### Calculated values of distance to the site's neighbours and change in volume per atom for point defects in crystals that contain molybdenum

We calculated the distance to the site's neighbours and change in volume per atom of 13 point defects in crystals that contain molybdenum with EAM, using LAMMPS 22 Jul 2025, and collect the results in the table below.

```
crystal,crystal structure,defect,mean distance to neighbours (Å),change in volume (%)
TiTaMo6,P4/mmm,"Pb-doped, cell of 32 atoms",2.8570,2.4
WMo2,C2/m,6.25% Pb,2.8499,3.4
W3Mo,Cmmm,16.7% Zr,2.8337,3.5
AlPtMo6,Pm-3,"Cu-doped, cell of 32 atoms",2.8112,-0.4
TiMo2,Fmmm,25% Zr,2.8059,1.5
TiMo,CsCl type,"Zr-doped, cell of 32 atoms",2.8033,0.6
W7Mo,C2/m,"Zr-doped, cell of 24 atoms",2.7835,1.0
TaWMo2,P2/m,25% Ti,2.7746,0.4
Ti2Mo5,Fmmm,5% Ta,2.7587,0.5
Mo,bcc,12.5% Ta,2.7407,1.4
WMo4,C2/m,3.57% Ta,2.7372,0.3
TiMo7,Cmmm,"Ta-doped, cell of 32 atoms",2.7350,0.0
NiMo,P4/mmm,"25% W, +1.6% biaxial strain in the (001) plane",2.6556,-1.0
```

Of all entries, the change in volume per atom is largest for W3Mo with 16.7% Zr, at 3.5 %, and smallest for NiMo with 25% W, at −1.0 %. The change in volume per atom and the distance to the site's neighbours are positively correlated: where the change in volume per atom is larger, the distance to the site's neighbours is usually larger too. This trend is not without exceptions. Mo with 12.5% Ta has a larger change in volume per atom than Cu-doped AlPtMo6 (1.4 % against −0.4 %), yet its distance to the site's neighbours is smaller (2.7407 Å against 2.8112 Å).